Using rev-vdW-DF2 calculations run in VASP 6.6.1, the substitution energy and maximum gap near the Fermi level were determined for 12 point defects in crystals that contain tellurium. The results are shown below.

| crystal | crystal structure | defect | substitution energy (eV) | max. gap near the Fermi level (eV) |
|---|---|---|---|---|
| Mo4Te5S3 | Pm | As-doped, cell of 24 atoms | 1.778 | 0.45 |
| WMoTe2Se2 | P-6m2 | Sb-doped, cell of 24 atoms | 1.578 | 0.52 |
| ScGe2SbTe5 | P3m1 | Hf-doped, cell of 36 atoms | 1.417 | 0.39 |
| Bi2Te3 | R-3m | Sb-doped, cell of 35 atoms | 0.857 | 0.21 |
| WMoTe4 | P-6m2 | Cr-doped, cell of 24 atoms | 0.688 | 0.62 |
| Sb2Te3 | R-3m | Hg-doped, cell of 35 atoms | 0.530 | 0.35 |
| GeBi2Te4 | R-3m | Sn-doped, cell of 28 atoms | 0.078 | 0.35 |
| Ge2Sb2Te5 | P-3m1 | I-doped, cell of 36 atoms | -0.033 | 0.22 |
| GeBi2Sb2Te7 | P-3m1 | I-doped, cell of 36 atoms | -0.095 | 0.21 |
| W2TeSe3 | P3m1 | Mo-doped, cell of 24 atoms | -0.418 | 0.80 |
| Mo2TeS3 | P3m1 | Se-doped, cell of 24 atoms | -0.980 | 0.43 |
| GeSb2Te4 | R3m | Mg-doped, cell of 28 atoms | -1.459 | 0.25 |

Here the substitution energy varies without any evident dependence on the maximum gap near the Fermi level. Separating the table into the 3 crystals that contain tungsten and the rest gives mean values of the maximum gap near the Fermi level of 0.65 eV and 0.32 eV respectively. All defects considered here are neutral. Their energies are given for atoms exchanged with the pure elements.